Elastic constant C33, volume per atom and density for crystals that contain aluminium

The table below lists the elastic constant C33, volume per atom and density of 9 crystals that contain aluminium, all calculated with PET-OMAD-S in UPET 0.3.1.

| crystal | C33 (GPa) | volume per atom (Å³) | density (g/cm³) |
|---|---|---|---|
| Al2InAsP2 (P3m1) | 139.7 | 22.79 | 3.7 |
| Al3Sb2P (I-4m2) | 87.9 | 25.90 | 3.8 |
| TiAlN2 (P4/mmm) | 391.0 | 8.98 | 4.8 |
| Al2Ga3AsN4 (R3m) | 124.2 | 13.17 | 5.0 |
| TiAl6W (P4/mmm) | 251.9 | 15.12 | 5.4 |
| Ti2TaAl5 (P4/mmm) | 192.3 | 15.72 | 5.4 |
| AlGePbH (P3m1) | 31.6 | 18.68 | 6.8 |
| Al2CuRu (P4/mmm) | 259.2 | 12.99 | 7.0 |
| NbAlIr2 (P4/mmm) | 346.9 | 14.48 | 14.5 |

If we order the crystals by elastic constant C33, the volume per atom mostly falls along the list. A case that runs against it is TiAl6W, whose elastic constant C33 of 251.9 GPa exceeds the 124.2 GPa of Al2Ga3AsN4, while its volume per atom of 15.12 Å³ is larger than the value for Al2Ga3AsN4, 13.17 Å³. Of the crystals in the table, 3 contain titanium. Their mean elastic constant C33 is 278.4 GPa, compared with 164.9 GPa for all the others. The elastic constant C33 ranges from 31.6 GPa for AlGePbH up to 391.0 GPa for TiAlN2.